# Calculated volume per atom and maximum atomic spin moment of crystals that contain chromium

The table below lists the volume per atom and maximum atomic spin moment of 16 crystals that contain chromium, all of which were calculated with PBE in VASP 6.6.1.

| crystal | volume per atom (Å³) | max. spin moment of an atom (μB) |
|---|---|---|
| MnCrBi2 (P-3m1) | 23.6 | 3.66 |
| K7CrSb4 (Pmn2_1) | 39.1 | 2.42 |
| YCr5Fe7 (Imm2) | 12.5 | 1.97 |
| CrFe2P12 (P2_1/c) | 14.9 | 1.76 |
| CrWN2 (Imm2) | 9.5 | 1.57 |
| Ta2NbCrN4 (P3m1) | 12.5 | 1.56 |
| Zr4Mn5Cr3 (P6_3/mmc) | 14.7 | 1.49 |
| Cr4PtSi (Pccm) | 13.2 | 1.19 |
| YCrCo8Si4 (I4/mcm) | 12.3 | 1.02 |
| Cr3Ni2Ge3C (P6_3/mcm) | 11.8 | 0.73 |
| ScCrBC (Pmmn) | 10.9 | 0.00 |
| Y3Cr13B2 (P6/mmm) | 13.9 | 0.00 |
| Cr4Al13As4 (F-43m) | 16.1 | 0.00 |
| Zr9Cr4Si (P6_3/mmc) | 19.3 | 0.00 |
| Cr2Be2Co (Pnnm) | 9.9 | 0.00 |
| Lu12Cr2Sn3 (I4/mmm) | 25.9 | 0.00 |

Comparing the maximum atomic spin moment with the volume per atom, we find no consistent pattern in these data.